## Minimum optical phonon frequency, formation energy, elastic constant C13 and elastic constant C11 computed for a set of crystals of space group I-4 that contain oxygen

This table gives computed minimum optical phonon frequency, formation energy, elastic constant C13 and elastic constant C11 for 16 crystals of space group I-4 that contain oxygen. The calculations used SevenNet-0 as implemented in SevenNet.

| crystal | min. optical phonon at Γ (cm⁻¹) | formation energy (eV/atom) | C13 (GPa) | C11 (GPa) |
|---|---|---|---|---|
| ZnAgSbO4 | 51.22 | -1.0251 | 35.0 | 64.4 |
| ZnAgAsO4 | 50.89 | -1.1062 | 37.1 | 77.4 |
| Cd4SiGeO8 | 54.48 | -1.6205 | 62.0 | 94.0 |
| ZnAgPO4 | 49.39 | -1.6383 | 39.5 | 84.1 |
| SiGeSn2O8 | 91.70 | -1.8119 | 124.9 | 331.0 |
| HfZn4SiO8 | 76.74 | -2.1002 | 99.8 | 133.2 |
| Ti2SiGeO8 | 103.26 | -2.5027 | 131.9 | 399.0 |
| ZrHfGeSnO8 | 49.65 | -2.5499 | 123.4 | 234.3 |
| Mg4SiGeO8 | 115.11 | -2.5690 | 75.9 | 119.0 |
| ZrHfGe2O8 | 128.42 | -2.5902 | 134.2 | 365.5 |
| HfSi2SnO8 | 147.02 | -2.5991 | 138.6 | 399.6 |
| HfNbSi2O8 | 132.30 | -2.8208 | 149.1 | 386.8 |
| Hf2SiGeO8 | 119.35 | -2.8945 | 142.5 | 398.5 |
| ZrHfTiGeO8 | 134.15 | -2.9345 | 127.8 | 345.1 |
| Zr2NbSiO8 | 56.80 | -2.9386 | 118.8 | 189.4 |
| Zr2TiSiO8 | 126.93 | -3.1353 | 124.3 | 315.1 |

In most cases, the crystals with a higher elastic constant C13 also have a higher minimum optical phonon frequency. Hf2SiGeO8 and ZrHfTiGeO8 run against this trend. Hf2SiGeO8 has the higher elastic constant C13 (142.5 GPa against 127.8 GPa). Yet its minimum optical phonon frequency is lower (119.35 cm⁻¹ against 134.15 cm⁻¹). The comparison of Ti2SiGeO8 with Zr2TiSiO8 gives another counterexample. For Ti2SiGeO8, the elastic constant C13 is 131.9 GPa, and for Zr2TiSiO8, it is 124.3 GPa. Despite the higher elastic constant C13, Ti2SiGeO8 has a minimum optical phonon frequency of 103.26 cm⁻¹, which is lower than the 126.93 cm⁻¹ of Zr2TiSiO8. Consider ZrHfGeSnO8 and Zr2TiSiO8. Their elastic constants C13 are close (123.4 GPa and 124.3 GPa). Their minimum optical phonon frequencies are clearly different (49.65 cm⁻¹ and 126.93 cm⁻¹).